Defect formation energy and maximum gap near the Fermi level of hydrogen interstitials

Here is a table of 15 hydrogen interstitials with their defect formation energy and maximum gap near the Fermi level, all calculated with PBEsol in Quantum ESPRESSO.

| crystal | crystal structure | defect | defect formation energy (eV) | max. gap near the Fermi level (eV) |
|---|---|---|---|---|
| SiO2 | P4_2/mnm | H interstitial, cell of 25 atoms | 5.578 | 5.412 |
| HfSiO4 | I4_1/a | H interstitial, cell of 25 atoms | 3.540 | 4.802 |
| ZrHfO4 | P2_1/m | H interstitial, cell of 25 atoms | 2.721 | 3.864 |
| ScAl2GaO6 | R3 | H interstitial, cell of 41 atoms | 2.828 | 3.581 |
| Li2TaNbO6 | R3 | H interstitial, cell of 41 atoms | 0.942 | 3.241 |
| MgO | rock salt | H interstitial, cell of 55 atoms | 3.727 | 2.206 |
| BaNa4S2Br2 | P4/mmm | H interstitial, cell of 37 atoms | 1.545 | 2.030 |
| RbBr | rock salt | H interstitial, cell of 33 atoms | 2.152 | 2.018 |
| NaI | rock salt | H interstitial, cell of 33 atoms | 2.125 | 1.405 |
| ZnTe | wurtzite | H interstitial, cell of 37 atoms | 1.849 | 1.340 |
| Hf3Ge3N8 | R3 | H interstitial, cell of 29 atoms | 0.519 | 1.287 |
| Al8SbAs7 | Pm | H interstitial, cell of 33 atoms | 1.603 | 1.104 |
| AlGaIn2S6 | R3 | H interstitial, cell of 31 atoms | 0.942 | 0.947 |
| SnS2 | Fd-3m | H interstitial, cell of 25 atoms | 0.442 | 0.885 |
| RuSi | P2_13 | H interstitial, cell of 33 atoms | 0.600 | 0.286 |

The maximum gap near the Fermi level and the defect formation energy broadly move together here. A larger maximum gap near the Fermi level usually means a higher defect formation energy, though not in every case. An example that does not fit is the H interstitial in Li2TaNbO6 against the H interstitial in NaI: 3.241 eV against 1.405 eV in maximum gap near the Fermi level, but 0.942 eV against 2.125 eV in defect formation energy, so the defect formation energy of the H interstitial in Li2TaNbO6 is lower.

The highest defect formation energy in the table belongs to the H interstitial in SiO2 (5.578 eV), and the lowest to the H interstitial in SnS2 (0.442 eV). If you take only the 6 crystals that contain oxygen, their mean defect formation energy is 3.223 eV. For the others it is 1.309 eV. All defects here are neutral. Their energies refer to atoms exchanged with the pure elements.